## Crystals with the Heusler structure, calculated density and lattice parameter a

The following density and lattice parameter a values were obtained from VASP 6.6.1 calculations with r2SCAN. The set comprised 16 crystals with the Heusler structure.

```
crystal  density (g/cm³)  a (Å)
CaCdAu2             10.7  6.966
AlNiCu2              7.5  5.721
Ni2OsSi             11.9  5.728
CsNa2Bi              4.7  8.194
LiGa2Rh              7.6  6.008
BePt2Ge             14.4  6.016
Al2PtIr             13.1  6.066
CoCu2Sn              9.3  6.022
LiY2Pt               7.2  7.035
TiAlNi2              6.4  5.848
Cu2AgSn              9.4  6.304
AgAuPd2             13.2  6.384
InCuAu2             13.9  6.483
LiAuPd2             11.3  6.251
Ta2NbIr             16.1  6.442
Ni2AgSi              8.6  5.816
```

- The lattice parameter a ranged from 5.721 Å for AlNiCu2 to 8.194 Å for CsNa2Bi.
- No clear relation between the lattice parameter a and the density was found in this table.
- Of the entries, 4 contain nickel. Their mean lattice parameter a was 5.778 Å, against 6.514 Å for the others.
- Similar lattice parameter a did not mean similar density here: BePt2Ge and CoCu2Sn had 6.016 Å and 6.022 Å, but 14.4 g/cm³ and 9.3 g/cm³.